### Calculated volume per atom and density for crystals of space group P4/mmm that contain phosphorus

Calculations with r2SCAN, run in VASP, gave the volume per atom and density of 13 crystals of space group P4/mmm that contain phosphorus, which are listed in the table. Unlike the other columns, the mean atomic mass did not come from the calculations. It followed directly from the formula.

| crystal | volume per atom (Å³) | mean atomic mass (u) | density (g/cm³) |
|---|---|---|---|
| GaPt5P | 15.11 | 154 | 16.9 |
| CaMgHf2P4 | 19.25 | 68 | 5.9 |
| Sc2AsP | 19.74 | 49 | 4.1 |
| Al2AsP | 17.10 | 40 | 3.9 |
| InPt5P | 15.80 | 160 | 16.8 |
| AlInP2 | 18.58 | 51 | 4.6 |
| RbWP2F | 20.14 | 70 | 5.8 |
| InP2BrO4 | 13.10 | 40 | 5.1 |
| InP | 21.62 | 73 | 5.6 |
| AlPt5P | 14.97 | 148 | 16.4 |
| HfNbPC | 14.45 | 79 | 9.0 |
| Al2PN | 12.37 | 25 | 3.3 |
| La2PN | 23.60 | 81 | 5.7 |

Of the crystals in the table, GaPt5P had the highest density, at 16.9 g/cm³, and Al2PN the lowest density, at 3.3 g/cm³. Across the table, the density was generally higher for crystals whose mean atomic mass was higher.

The tendency did not hold for InP and CaMgHf2P4. Although the mean atomic mass of InP was higher (73 u, compared with 68 u), its density came out lower (5.6 g/cm³, compared with 5.9 g/cm³). The volume per atom explained the result: 21.62 Å³ for InP against 19.25 Å³ for CaMgHf2P4. This difference more than made up for the heavier atoms of InP, so InP was the less dense crystal. Along AlPt5P 16.4 g/cm³, GaPt5P 16.9 g/cm³, InPt5P 16.8 g/cm³, where only one element changed, going down its group, the density showed no steady rise or fall.